### Computed density and longitudinal speed of sound for a set of crystals that contain germanium

For 12 crystals that contain germanium, the density and longitudinal speed of sound were calculated with PET-MAD-S 1.6 in UPET. The values are given below.

```
crystal       structure  density (g/cm³)  longitudinal speed of sound (km/s)
Th2SiGe          Pmc2_1              9.7                                 4.0
TaNbSiGe           Pmmm              9.5                                 5.1
Pd2SiGe          Pmc2_1              8.4                                 5.0
Hf5GeN8              Pm              8.4                                 4.5
Ge5PbC6            P3m1              6.9                                 6.9
GeSn2Pb            Pmm2              6.3                                 3.2
Ge7Pb              Amm2              5.9                                 4.0
HfSi3Ge2C2         Cmm2              5.6                                 5.5
GeSn               Pmma              5.5                                 3.9
SiGe18Pb             Pm              5.4                                 4.4
Si6Ge4SnPbC4         Pm              5.2                                 5.8
Ge7C               Amm2              5.2                                 4.9
```

No tendency linking the density to the longitudinal speed of sound can be made out from these values. The 4 crystals that contain carbon have a mean density of 5.7 g/cm³, the others one of 7.4 g/cm³.